Calculated surface energy and mean nearest-neighbour distance for films with (010) faces

I ran PBEsol calculations in GPAW on 12 films with (010) faces to get their surface energy and mean nearest-neighbour distance. The table gives the results.

| crystal | crystal structure | film | surface energy (J/m²) | mean nearest-neighbour distance (Å) |
|---|---|---|---|---|
| NbTe2(010) | C2/m | 5.5 Å | 0.71 | 2.67 |
| HfTiGe2(010) | Amm2 | 5.7 Å | 1.80 | 2.67 |
| In3SbAsP(010) | Imm2 | 6.5 Å | 0.57 | 2.62 |
| TiAl5AgW2(010) | Fmm2 | 20.2 Å | 1.84 | 2.62 |
| W2Si3Ge(010) | Amm2 | 4.6 Å | 2.30 | 2.55 |
| CuSe2(010) | Pnnm | 12.2 Å | 0.28 | 2.41 |
| Li2Ga2Se3S(010) | Cm | 5.9 Å | 0.30 | 2.35 |
| NiIrSiGe(010) | Pmc2_1 | 5.9 Å | 2.77 | 2.30 |
| LiGaS2(010) | Pna2_1 | 15.8 Å | 0.53 | 2.30 |
| PbF2(010) | Pnma | 3.9 Å | 0.20 | 2.28 |
| Zr2Hf3C5(010) | Immm | 4.6 Å | 2.01 | 2.20 |
| Hf3TiN2(010) | Amm2 | 7.5 Å | 2.58 | 2.14 |

In this set the mean nearest-neighbour distance does not follow the surface energy in any clear way.